I calculated the product of resistivity and mean free path, elastic constant C11 and Drude plasma energy of 6 crystals that contain cobalt with r2SCAN, using the unnamed code, and collect the results in the table below.

| crystal | structure | resistivity × mean free path (×10⁻¹⁶ Ω m²) | C11 (GPa) | Drude plasma energy (eV) |
|---|---|---|---|---|
| TaAlCoRu | P4mm | 15.1 | 343 | 3.6 |
| Al3CoNiRu | P4mm | 16.2 | 319 | 4.1 |
| AlGaCo2 | Heusler | 17.5 | 293 | 4.0 |
| Al3CoCu | P3m1 | 15.5 | 256 | 4.7 |
| Al3CoAg | P3m1 | 16.7 | 224 | 4.6 |
| Al2CoAu | Heusler | 8.2 | 171 | 6.0 |

I find the highest elastic constant C11 for TaAlCoRu (343 GPa) and the lowest elastic constant C11 for Al2CoAu (171 GPa). I observe a general tendency for the Drude plasma energy to be lower in crystals whose elastic constant C11 is higher, with some exceptions. An exception is Al3CoNiRu: its elastic constant C11 of 319 GPa is higher than that of AlGaCo2 (293 GPa), but its Drude plasma energy is higher, 4.1 eV compared with 4.0 eV.